For 14 crystals of space group R-3m that contain sulfur, we calculate the band gaps with r2SCAN, running the calculations in VASP, and collect the results in the table below. All calculations start from crystal structures that PBEsol has already relaxed. Unlike the other columns, the mean atomic mass needs no calculation beyond the formula itself.

| crystal | band gap (eV) | mean atomic mass (u) |
|---|---|---|
| Ga2TeS | 0.000 | 74.8 |
| SrHg4S5 | 0.000 | 105.0 |
| TiS | 0.000 | 40.0 |
| Rh3Pb2S2 | 0.000 | 112.5 |
| MnNiS2 | 0.000 | 44.4 |
| YTaS2O2 | 0.000 | 61.0 |
| InAgS2 | 0.190 | 71.7 |
| ScTaS2O2 | 0.211 | 53.7 |
| SnPb4S5 | 0.270 | 110.8 |
| LaTaS2O2 | 0.323 | 69.3 |
| MgPbS2 | 1.110 | 73.9 |
| NaInS2 | 2.343 | 50.5 |
| Mg2SeS | 2.629 | 39.9 |
| CsLaS2 | 2.792 | 84.0 |

This set of crystals reveals no clear connection between the mean atomic mass and the band gap. Down the group, the band gap changes direction along the way: ScTaS2O2 0.211 eV, YTaS2O2 0.000 eV, LaTaS2O2 0.323 eV. Similar mean atomic masses do not guarantee similar band gaps. TiS has 40.0 u and 0.000 eV, while Mg2SeS has 39.9 u and 2.629 eV.

Such calculations cannot tell whether all of these crystals can be made. A few of them exist only on paper.